In this section we compare 8 crystals that contain gold. With r2SCAN in GPAW, we calculate their Young's modulus and elastic constant C44, which the table lists.

<table>
<tr><th>crystal</th><th>structure</th><th>Young's modulus (GPa)</th><th>C44 (GPa)</th></tr>
<tr><td>AgAu3</td><td>Cu3Au type</td><td>70</td><td>36</td></tr>
<tr><td>CsAu</td><td>CsCl type</td><td>20</td><td>10</td></tr>
<tr><td>NbAu3Te3Se</td><td>R3m</td><td>45</td><td>19</td></tr>
<tr><td>AlCd2AuTe4</td><td>I-42m</td><td>46</td><td>23</td></tr>
<tr><td>AuPt3</td><td>Cu3Au type</td><td>148</td><td>69</td></tr>
<tr><td>MgAu</td><td>CsCl type</td><td>90</td><td>56</td></tr>
<tr><td>GaAuHg2Te4</td><td>I-4</td><td>44</td><td>24</td></tr>
<tr><td>AlAuTe2</td><td>I-42d</td><td>56</td><td>28</td></tr>
</table>

The Young's modulus and the elastic constant C44 mostly rise together: a higher Young's modulus usually comes with a higher elastic constant C44. The trend breaks for NbAu3Te3Se and GaAuHg2Te4. Although the Young's modulus of NbAu3Te3Se is higher (45 GPa, compared with 44 GPa for GaAuHg2Te4), the elastic constant C44 of NbAu3Te3Se is lower (19 GPa, compared with 24 GPa). Averaged over the 4 crystals that contain tellurium, the elastic constant C44 is 24 GPa. For the remaining crystals, the mean is 43 GPa. The highest elastic constant C44 we find is that of AuPt3, 69 GPa, and the lowest elastic constant C44 is that of CsAu, 10 GPa.

Calculations of this kind do not show whether all of these crystals can be made, and some of them exist only on paper.